# Calculated density of states near the Fermi level and formation energy of crystals of space group Pm

Calculations with PBE in CP2K provide the density of states near the Fermi level and formation energy of 9 crystals of space group Pm, which are set out in the table below. Unlike the other columns, the mean atomic mass is not calculated but simply follows from the formula of each crystal.

| crystal | DOS within 0.2 eV of the Fermi level (states/eV per atom) | formation energy (eV/atom) | mean atomic mass (u) |
|---|---|---|---|
| CoPt2IrSi4 | 0.190 | -0.666 | 94 |
| NiPd2IrSi4 | 0.241 | -0.542 | 72 |
| Zr2HfTiSi4 | 0.278 | -0.869 | 65 |
| Zr3TiSi4 | 0.285 | -0.883 | 54 |
| CoPd3Si4 | 0.293 | -0.494 | 61 |
| GaAuH2O4 | 0.317 | -0.783 | 42 |
| CoPdSiGe | 0.339 | -0.381 | 67 |
| TiTa2CN2 | 0.377 | -0.992 | 75 |
| Ni3Cu3Sn2 | 0.550 | -0.001 | 76 |

No clear relation between the density of states near the Fermi level and the formation energy emerges from these results. The 6 crystals that contain silicon have a mean density of states near the Fermi level of 0.271 states/eV per atom, while the remaining ones have a mean of 0.415 states/eV per atom. Of all the crystals listed, Ni3Cu3Sn2 shows the highest density of states near the Fermi level (0.550 states/eV per atom), while the lowest density of states near the Fermi level belongs to CoPt2IrSi4 (0.190 states/eV per atom).